Crystals of space group P3m1 that contain nitrogen, with calculated minimum optical phonon frequency, band gap and lattice parameter a

The following 6 crystals of space group P3m1 that contain nitrogen were calculated with r2SCAN in VASP, and the table reports their minimum optical phonon frequency, band gap and lattice parameter a.

| crystal | min. optical phonon at Γ (cm⁻¹) | band gap (eV) | a (Å) |
|---|---|---|---|
| YAl2GaN4 | 61 | 2.3 | 3.27 |
| In3BN4 | −322 | 0.4 | 3.36 |
| ScGaIn2N4 | 70 | 1.0 | 3.46 |
| GaInAsN | 48 | 0.0 | 3.69 |
| Al3AsPN | 86 | 0.0 | 3.70 |
| AlInSbN | 66 | 0.0 | 3.91 |

- For the 3 entries that contain gallium, the band gap averages 1.1 eV. The corresponding mean for the other entries is 0.1 eV.
- There is a general tendency for the band gap to decrease as the lattice parameter a increases, with some departures from it.
- ScGaIn2N4 and In3BN4 run counter to this tendency. ScGaIn2N4 has the larger lattice parameter a of the two, 3.46 Å against 3.36 Å, but a larger band gap, 1.0 eV against 0.4 eV.

In the table of phonon frequencies, negative values denote imaginary frequencies. Where these appear, the structure is not stable in the form given.